The table lists mean nearest-neighbour distance and Debye temperature for 8 crystals that contain gold, calculated with PBEsol in VASP 6.6.1.

```
crystal        structure  mean nearest-neighbour distance (Å)  elastic Debye temperature (K)
Y2Ti4AgAuO12          Pm                                1.942                         306.20
MnZn2Au           P4/mmm                                2.638                         271.66
Co2AuSn           P4/mmm                                2.660                         337.04
LiAlAu2          Heusler                                2.686                         244.96
InAuPdSb            P3m1                                2.745                         203.81
GaAg2Au            P-6m2                                2.788                         216.86
Au3Pt         Cu3Au type                                2.856                         151.45
BaAuAs             P-6m2                                2.882                         216.17
```

Of all entries, BaAuAs has the largest mean nearest-neighbour distance, 2.882 Å, and Y2Ti4AgAuO12 the smallest mean nearest-neighbour distance, 1.942 Å. The table shows a tendency for the Debye temperature to be lower in crystals whose mean nearest-neighbour distance is larger. An exception is Co2AuSn: its mean nearest-neighbour distance is larger than that of Y2Ti4AgAuO12 (2.660 Å against 1.942 Å), but its Debye temperature is higher (337.04 K against 306.20 K). For Co2AuSn and LiAlAu2, the mean nearest-neighbour distance is 2.660 Å and 2.686 Å respectively, nearly the same, whereas the Debye temperature is 337.04 K and 244.96 K.